Computed band gap and formation energy across crystals of space group R3m

Below are 10 crystals of space group R3m with their band gap and formation energy, as calculated in Quantum ESPRESSO with PBEsol. The mean atomic mass is simply derived from the formula, so it does not depend on the calculations.

```
crystal,band gap (eV),mean atomic mass (u),formation energy (eV/atom)
B5As2N3,0.00,25,-0.134
InNiAg2Au,0.00,117,0.097
B5Sb2N3,0.00,34,0.224
Ga2In2As3P,0.00,78,-0.245
SiGe5Sn2,0.00,79,0.062
Al3Ga2Sb4As,0.23,78,-0.156
LiSbTeO,0.56,68,-0.731
AlSiP,1.00,29,-0.333
Si3Ge2C5,1.33,29,-0.001
Al5B2N7,2.91,18,-1.182
```

The 3 crystals that contain aluminium have a mean band gap of 1.38 eV, the others one of 0.27 eV. There is a rough trend that the formation energy is lower where the band gap is larger. Si3Ge2C5 and Ga2In2As3P do not follow this. The band gap of Si3Ge2C5 is larger (1.33 eV versus 0.00 eV), but its formation energy of -0.001 eV/atom is higher than the -0.245 eV/atom of Ga2In2As3P.